# Calculated elastic constant C11, formation energy and shear modulus of crystals of space group P-62m

Listed are 13 crystals of space group P-62m with their elastic constant C11, formation energy and shear modulus, as calculated by PET-OMAD-S in UPET 0.3.1.

| crystal | C11 (GPa) | formation energy (eV/atom) | shear modulus (GPa) |
|---|---|---|---|
| Ta2WN3 | 509.2 | -1.0972 | 172.5 |
| Ti3Ta3Si2B | 318.2 | -0.6361 | 94.8 |
| PdWGe | 319.7 | 0.0357 | 78.6 |
| PdMoGe | 297.6 | -0.1867 | 76.1 |
| Pd5Mo | 326.7 | -0.1031 | 72.1 |
| PdPtSi | 292.9 | -0.7724 | 55.9 |
| Hf3Sb2S3 | 186.4 | -1.0252 | 43.3 |
| Hf3Bi2S3 | 166.4 | -0.8789 | 41.2 |
| TiPt6Si2 | 281.2 | -0.6437 | 40.3 |
| YAgSn | 115.1 | -0.6623 | 39.9 |
| HfAgSn | 129.9 | -0.1806 | 27.8 |
| YGaGe | 94.3 | -0.5898 | 22.4 |
| CsKS2 | 27.8 | -0.9720 | 9.3 |

For Ta2WN3, a shear modulus of 172.5 GPa is obtained, the highest in the table. The lowest, 9.3 GPa, is obtained for CsKS2. Crystals with a higher elastic constant C11 tend to have a higher shear modulus as well, though not without exceptions.

One departure from this is found for Pd5Mo compared with Ti3Ta3Si2B. The elastic constant C11 is higher for Pd5Mo (326.7 GPa against 318.2 GPa), but the shear modulus is lower (72.1 GPa against 94.8 GPa). If the table is divided, the 3 crystals that contain sulfur give a mean shear modulus of 31.3 GPa, and the others give 68.0 GPa.